### Crystals that contain bromine: band gap and formation energy

Using GPAW with PBEsol, the band gap and formation energy were calculated for 11 crystals that contain bromine, and the results are collected below. Measured band gaps are usually larger than those calculated with PBEsol.

| crystal | structure | band gap (eV) | formation energy (eV/atom) |
|---|---|---|---|
| CsSrBr3 | Cm | 4.195 | −2.140 |
| NbWBr2N2 | P-6m2 | 0.000 | 0.038 |
| Ni2BrN | P-4m2 | 0.000 | 0.154 |
| TiNbBr2N2 | P-6m2 | 0.000 | −0.746 |
| Cs2PdBr3Cl | Amm2 | 1.449 | −1.375 |
| RbCuAgBr4 | I-4m2 | 0.000 | −0.745 |
| CsAlBr2Cl2 | R3m | 0.799 | −1.303 |
| Cs2PbI5Br | I4mm | 0.000 | −1.095 |
| Au3IBr2 | I4/mmm | 0.000 | 0.067 |
| K2CuPbBr6 | Fm-3m | 0.000 | −1.154 |
| Cu2SbBr | P3m1 | 0.000 | −0.028 |

Crystals with a higher formation energy tend to have a smaller band gap. The formation energy ranges from −2.140 eV/atom for CsSrBr3 to 0.154 eV/atom for Ni2BrN.